Calculated mean nearest-neighbour distance, band gap and formation energy of crystals that contain sodium

This page gathers mean nearest-neighbour distance, band gap and formation energy for 14 crystals that contain sodium. None of these numbers are measured. They come from SCAN calculations run in VASP.

```
crystal     structure  mean nearest-neighbour distance (Å)  band gap (eV)  formation energy (eV/atom)
NaScF4           R-3m                                2.121           6.92                       −3.85
Na2TeO3           P-3                                2.054           3.55                       −1.65
NaRhO2           R-3m                                2.141           1.92                       −1.47
Na2PbO2          C2/c                                2.193           2.09                       −1.35
K3NaTe2         P-4m2                                3.428           2.47                       −1.12
NaCNO             R3m                                1.496           4.95                       −1.09
NaLi2As       Heusler                                2.762           1.65                       −0.70
NaPCO             R3m                                1.638           2.76                       −0.59
NaGa2AgTe4        I-4                                2.695           0.96                       −0.44
NaAsCO            R3m                                1.759           3.10                       −0.43
NaSb           P4/mmm                                3.255           0.00                       −0.39
NaAs           P4/mmm                                2.955           0.00                       −0.34
Na2Li4HgPb     P4/mmm                                2.968           0.00                       −0.33
NaMg14Nb        P-6m2                                3.070           0.00                        0.10
```

If you compare pairs of crystals, the one with the larger band gap mostly has the lower formation energy. The tendency does not hold for NaAsCO and NaRhO2. The band gap of NaAsCO is 3.10 eV and that of NaRhO2 is 1.92 eV, but the formation energy of NaAsCO (−0.43 eV/atom) is higher than that of NaRhO2 (−1.47 eV/atom). Averaged over the 3 crystals that contain carbon, the band gap is 3.60 eV, compared with 1.78 eV for the rest.